Calculated with r2SCAN in VASP 6.6.1, the volume per atom and Young's modulus of 6 crystals of three elements are collected in the table below. No calculation enters the mean atomic mass, which the formula alone fixes.

```
crystal,structure,volume per atom (Å³),Young's modulus (GPa),mean atomic mass (u)
HfRu2Sn,Heusler,16.4,311,124.83
MgVSe2,C2/m,19.6,117,58.30
BeSnSb2,I-42d,28.3,85,92.81
Bi2SeO2,I4/mmm,18.7,73,105.79
Mg2TeS,Cm,27.6,43,52.07
Cd2TeSe,Pmn2_1,32.0,40,107.85
```

As the Young's modulus increases, the volume per atom mostly decreases. Compare MgVSe2 with Bi2SeO2: the Young's modulus is 117 GPa against 73 GPa, while the volume per atom is 19.6 Å³ against 18.7 Å³, so MgVSe2 has the larger volume per atom despite the higher Young's modulus.